## Table of mean nearest-neighbour distance, effective hole mass, maximum zone-centre phonon frequency without LO shift and minimum optical phonon frequency: crystals that contain bismuth

For 6 crystals that contain bismuth, the mean nearest-neighbour distance, effective hole mass, maximum zone-centre phonon frequency without LO shift and minimum optical phonon frequency were calculated with PBEsol, using VASP. The values are collected below.

| crystal | structure | mean nearest-neighbour distance (Å) | hole mass (mₑ) | max. phonon at Γ, no LO shift (cm⁻¹) | min. optical phonon at Γ (cm⁻¹) |
|---|---|---|---|---|---|
| RbBiTe2 | R-3m | 3.26 | 0.8 | 129 | 54.87 |
| CaMg2BiP | P3m1 | 2.75 | 0.2 | 292 | 102.48 |
| Li2ScBiS4 | C2/m | 2.62 | 0.7 | 314 | 75.63 |
| LaBi2ClO4 | P4/mmm | 2.41 | 1.0 | 506 | 51.92 |
| ZnSiBi2O6 | R3 | 1.94 | 1.3 | 713 | 91.10 |
| GaBiSO6 | P312 | 1.79 | 0.6 | 730 | 91.36 |

Of the crystals in the table, RbBiTe2 has the largest mean nearest-neighbour distance, 3.26 Å, and GaBiSO6 the smallest, 1.79 Å. There are no exceptions in this table: the order by maximum zone-centre phonon frequency without LO shift is the order by mean nearest-neighbour distance read backwards.

Whether every crystal listed here can actually be made is not something these calculations tell us. Some are known only on paper.